Results for crystals of three elements: mean nearest-neighbour distance and bulk modulus

For 12 crystals of three elements, the mean nearest-neighbour distance and bulk modulus were calculated with MACE-MPA-0 using MACE, and the results are gathered in the following table.

```
crystal            mean nearest-neighbour distance (Å)  bulk modulus (GPa)
Li6ZnCd (R-3m)                                   2.798               18.18
Li2IBr (P4/mmm)                                  2.880               21.68
HgCdTe2 (P4/mmm)                                 3.082               42.48
Ba3GeS4 (Pm-3m)                                  3.139               46.33
CoAuPb4 (I422)                                   2.979               60.44
Sc3InB (Pm-3m)                                   2.518               68.82
Ni2AsP (C2/m)                                    2.324              131.76
Ti2MnCo (P4/mmm)                                 2.558              170.13
Nb4Cu3Ir (P4/mmm)                                2.784              189.72
Re3MoO12 (Pmmm)                                  1.890              206.44
Zr5Hf3N8 (P3m1)                                  2.283              244.74
TaWMo2 (Cmm2)                                    2.730              320.57
```

Within this set, Ba3GeS4 has the largest mean nearest-neighbour distance, at 3.139 Å, whereas Re3MoO12 has the smallest mean nearest-neighbour distance, at 1.890 Å. On the whole, crystals with a larger mean nearest-neighbour distance tend to have a lower bulk modulus, although the tendency is not without exceptions. Ba3GeS4 runs against this tendency: its mean nearest-neighbour distance of 3.139 Å is larger than that of Li6ZnCd (2.798 Å), yet its bulk modulus, 46.33 GPa, is higher than the 18.18 GPa found for Li6ZnCd. A close match in mean nearest-neighbour distance does not guarantee a similar bulk modulus: Li6ZnCd and Nb4Cu3Ir, with 2.798 Å and 2.784 Å, have a bulk modulus of 18.18 GPa and 189.72 GPa respectively.